The band gaps of crystals that contain oxygen

Calculations with LDA in SIESTA give the band gaps of the 13 crystals that contain oxygen collected in the table. All structures had first been relaxed with r2SCAN+D3(BJ), and the calculations were then done on them. Note the difference in kind: the mean atomic mass comes from the formula, not from the calculations.

| crystal | mean atomic mass (u) | band gap (eV) |
|---|---|---|
| H5C9SClO (P-1) | 12 | 1.22 |
| MnC2O6 (P2_1/c) | 19 | 1.24 |
| V2O5 (P2_1/m) | 26 | 1.44 |
| RuO4 (C2/c) | 33 | 2.30 |
| Cu2GeSnO6 (Pmm2) | 41 | 0.00 |
| MoO2 (P-3m1) | 43 | 0.00 |
| MoO2 (I4_1/amd) | 43 | 0.00 |
| MoO2 (rutile) | 43 | 0.00 |
| MgSnO2 (P4mm) | 44 | 1.46 |
| Nb2SO3 (Pm) | 44 | 0.00 |
| CuSnO2 (P4mm) | 54 | 0.00 |
| CdSnO2 (P4mm) | 66 | 0.34 |
| Hg2MoO4 (P2_1/c) | 80 | 1.82 |

There is no obvious connection here between mean atomic mass and band gap.